Point defects in crystals that contain copper: change in volume per atom and maximum gap near the Fermi level

Listed below are the change in volume per atom and maximum gap near the Fermi level of 6 point defects in crystals that contain copper, as calculated in tblite with GFN1-xTB.

| crystal | crystal structure | defect | change in volume (%) | max. gap near the Fermi level (eV) |
|---|---|---|---|---|
| Cu2HgBr4 | I-42m | Ag-doped, cell of 35 atoms | -0.252 | 2.623 |
| CuI | zinc blende | Te-doped, cell of 32 atoms | -0.959 | 2.607 |
| Cu5AgI6 | Pm | 16.7% Te | -3.002 | 2.508 |
| CuAgHgI4 | P222 | Sb-doped, cell of 28 atoms | 1.427 | 2.171 |
| CuAg3Cl4 | P-43m | Zn-doped, cell of 32 atoms | 0.470 | 1.852 |
| CuCl | zinc blende | Te-doped, cell of 32 atoms | 1.621 | 1.735 |

A tendency can be observed for the maximum gap near the Fermi level to be smaller in crystals whose change in volume per atom is larger, though not without exceptions. Ag-doped Cu2HgBr4 departs from this tendency: its change in volume per atom is larger than that of Cu5AgI6 with 16.7% Te (-0.252 % against -3.002 %), yet its maximum gap near the Fermi level is larger (2.623 eV against 2.508 eV). Among these crystals, the maximum gap near the Fermi level is largest for Ag-doped Cu2HgBr4 (2.623 eV) and smallest for Te-doped CuCl (1.735 eV). A mean maximum gap near the Fermi level of 2.429 eV is found for the 3 crystals that contain iodine, compared with 2.070 eV for the rest of the table.